# Calculated band gaps for crystals that contain magnesium

For 15 crystals that contain magnesium, the band gaps were calculated with DD-RSH-CAM, using VASP 6.6.1. The results are given in the following table. Structural relaxation had been carried out earlier with r2SCAN, not with the method of these calculations. The column for mean atomic mass is obtained from the formula of each crystal and not from the calculations.

```
crystal            band gap (eV)  mean atomic mass (u)
MgCN2 (R-3m)                 6.8                    16
MgAl2O4 (R3m)                8.7                    20
MgAl2O4 (spinel)             9.3                    20
MgZn2C3N6 (C2/m)             5.1                    23
MgV2O6 (C2/m)                5.7                    25
MgScNO (P4/mmm)              2.4                    25
MgAlGaO4 (Imma)              7.7                    26
Mg2AsN3 (Cmc2_1)             5.0                    28
MgGeP2 (I-42d)               2.2                    40
BaMg2N2 (P-3m1)              2.1                    43
Mg2Ge2As3P (C2)              1.8                    56
Mg3ZnSe4 (P-43m)             3.9                    57
MgHfN2 (I4_1/amd)            1.9                    58
MgHgO2 (R-3m)                4.1                    64
MgZnTe2 (P-4m2)              2.8                    86
```

The largest band gap in the table is that of MgAl2O4 (spinel), at 9.3 eV, and the smallest is that of Mg2Ge2As3P, at 1.8 eV. As a tendency, the crystals whose mean atomic mass is higher show a smaller band gap. Compared with MgGeP2, MgHgO2 has a higher mean atomic mass, 64 u against 40 u. Its band gap, however, is larger: 4.1 eV against 2.2 eV.